The formation energy and mean nearest-neighbour distance of crystals that contain gallium

Calculations with PBEsol in VASP provide the formation energy and mean nearest-neighbour distance of 11 crystals that contain gallium, which are set out in the table below. The mean atomic mass requires no calculation, since it is fixed by the chemical formula alone.

```
crystal,structure,formation energy (eV/atom),mean atomic mass (u),mean nearest-neighbour distance (Å)
Y3Sc6GaN10,Pm,-1.76,37.31,2.2041
ScGa3Cu4O8,P-3m1,-1.64,39.77,1.8831
Al2Ga3InN6,P3m1,-0.77,38.50,1.9345
Al2Ga3InAsN5,P3,-0.62,43.58,1.9903
Al2Ga3P5,R3m,-0.47,41.80,2.3580
Ga2Pt9Sn,P-3m1,-0.44,167.82,2.7498
Al3Ga2InAs5P,Cm,-0.35,61.73,2.4380
Ga2InAs3,Cmc2_1,-0.26,79.84,2.4802
Mn3Ga2Co6Sn,P-3m1,-0.20,64.71,2.4279
GaIn2SbN4,P3m1,0.13,59.64,2.0938
GaSb2AsP2,I-4m2,0.15,75.02,2.5182
```

Within this set, Ga2Pt9Sn has the largest mean nearest-neighbour distance, at 2.7498 Å, whereas ScGa3Cu4O8 has the smallest mean nearest-neighbour distance, at 1.8831 Å. Looking across the table, the mean atomic mass is mostly higher where the mean nearest-neighbour distance is larger, even if this does not hold for every pair of crystals. Y3Sc6GaN10 runs against this tendency: its mean nearest-neighbour distance of 2.2041 Å is larger than that of ScGa3Cu4O8 (1.8831 Å), yet its mean atomic mass, 37.31 u, is lower than the 39.77 u found for ScGa3Cu4O8. A further exception is found for Al2Ga3P5 and GaIn2SbN4. Of the two, Al2Ga3P5 has the larger mean nearest-neighbour distance (2.3580 Å against 2.0938 Å), yet its mean atomic mass of 41.80 u is lower than the 59.64 u of GaIn2SbN4.